Calculated maximum shift of a host atom and defect formation energy for point defects in crystals that contain hafnium

For 13 point defects in crystals that contain hafnium, the maximum shift of a host atom and defect formation energy were computed at the PBEsol level with the unnamed plane-wave code. The values are given in the table.

```
crystal     crystal structure                                                              defect  max. shift of a host atom (Å)  defect formation energy (eV)
Cs4ZrHfI12               R-3m                          Cs vacancy (site 1 of 2), cell of 35 atoms                           0.09                         4.137
HfTi3O8                    Cm                           O vacancy (site 1 of 8), cell of 35 atoms                           0.43                         5.076
ZrHf2TiS8                   –          S vacancy (next to 1 Hf and 2 Ti), sheet, cell of 35 atoms                           0.41                         1.945
Hf6Al2CN                 C2/m                  Hf vacancy (next to 1 C and 1 N), cell of 29 atoms                           0.11                         4.264
ZrHfWMo3                  R3m                                 Mo-on-Hf antisite, cell of 24 atoms                           0.02                         1.740
Mg3HfNi8                  R3m  Ni-on-Mg antisite (next to 3 Hf, 1 Mg and 12 Ni), cell of 36 atoms                           0.18                         0.601
HfTi2WO8                 Pmm2                   Hf-on-Ti antisite (site 2 of 2), cell of 24 atoms                           0.34                        -0.099
HfNiGe           half-Heusler                                        Ge vacancy, cell of 23 atoms                           0.07                         4.676
Hf3Nb5N8                 Pmm2                          Nb vacancy (site 3 of 4), cell of 31 atoms                           0.10                         2.135
ZrHf2MoPb2               Immm                                 Zr-on-Pb antisite, cell of 36 atoms                           0.24                         1.512
ZrHfTi2O8                  Cm                           O vacancy (site 1 of 8), cell of 35 atoms                           0.17                         5.357
Hf2SiGeTe2              P-4m2                                 Ge-on-Si antisite, cell of 24 atoms                           0.03                         0.088
Hf3Ge2                 P4/mbm                                   Hf interstitial, cell of 41 atoms                           0.76                         5.915
```

The highest defect formation energy in the table was found for the Hf interstitial in Hf3Ge2, at 5.915 eV, and the lowest for the Hf-on-Ti antisite in HfTi2WO8, at -0.099 eV. We found no systematic connection between the defect formation energy and the maximum shift of a host atom here.

Only neutral defects were considered, with energies referenced to atoms exchanged with the pure elements.